## Volume per atom, formation energy and density of crystals that contain germanium

We ran PET-MAD-S 1.6 calculations in UPET 0.3.1 for 16 crystals that contain germanium. The table shows the resulting volume per atom, formation energy and density.

```
crystal         structure  volume per atom (Å³)  formation energy (eV/atom)  density (g/cm³)
Ge2Pb5C3             P3m1                23.869                        1.08              8.5
ZrHfTi2Ge4           Pmm2                17.301                       -0.48              7.9
TaSi2Ge2PbC2           P2                18.081                        0.46              7.0
Ge2SnTe3            P-3m1                28.520                       -0.10              6.3
Ge2BiSbTe5             Cm                32.798                       -0.08              6.3
Zr3GeSnC3             R3m                17.640                        0.07              5.9
Sc4GeSnTe8           C222                30.386                       -0.98              5.4
Ge4As2IBr              Cm                24.989                        0.03              5.4
Ge4Se3S              Pmmm                21.802                       -0.14              5.3
TaSi4Ge4C             R3m                19.290                        0.33              5.1
SiGe5                Imm2                22.397                        0.00              4.8
SiGe3               P-3m1                22.124                        0.01              4.6
Si4Ge7Sn               Cm                22.843                        0.05              4.5
Si4GeC3              P3m1                13.171                        0.05              3.5
GeS           zinc blende                27.971                        0.10              3.1
NaLiGe2              Imm2                26.971                        0.04              2.7
```

The table shows no clear link between density and formation energy. The density of Sc4GeSnTe8 (5.4 g/cm³) is close to that of Ge4Se3S (5.3 g/cm³). The formation energy, however, is -0.98 eV/atom for Sc4GeSnTe8 and -0.14 eV/atom for Ge4Se3S. Of all entries, Ge2Pb5C3 has the highest density, 8.5 g/cm³. NaLiGe2 has the lowest one, 2.7 g/cm³.